The following table gives the effective electron mass and effective hole mass of 9 crystals that contain sulfur. Every value in it was calculated with SCAN in GPAW. The geometries used here come from an earlier relaxation with r2SCAN, which is a different method. Whether all of these crystals can actually be made is not something these calculations reveal, and some are known only on paper.

<table>
<tr><th>crystal</th><th>electron mass (mₑ)</th><th>hole mass (mₑ)</th></tr>
<tr><td>Cs2AlGaS4 (C2)</td><td>0.4</td><td>2.06</td></tr>
<tr><td>CsAlS2 (C2/c)</td><td>0.3</td><td>1.92</td></tr>
<tr><td>CaMg2CdS4 (Cm)</td><td>0.3</td><td>1.67</td></tr>
<tr><td>KNbS3 (R3m)</td><td>0.4</td><td>0.67</td></tr>
<tr><td>CuBSeS (P-4)</td><td>0.5</td><td>0.65</td></tr>
<tr><td>CdPbSeS (P3m1)</td><td>0.3</td><td>0.52</td></tr>
<tr><td>ScAgS2 (P3m1)</td><td>0.9</td><td>0.49</td></tr>
<tr><td>ZnBeS2 (P-4m2)</td><td>0.4</td><td>0.46</td></tr>
<tr><td>CdZnS2 (P-4m2)</td><td>0.2</td><td>0.37</td></tr>
</table>

If we sort the table by effective hole mass, CdZnS2 comes at one end with 0.37 mₑ and Cs2AlGaS4 at the other with 2.06 mₑ. If there is a connection between effective electron mass and effective hole mass in these crystals, the table does not show it clearly.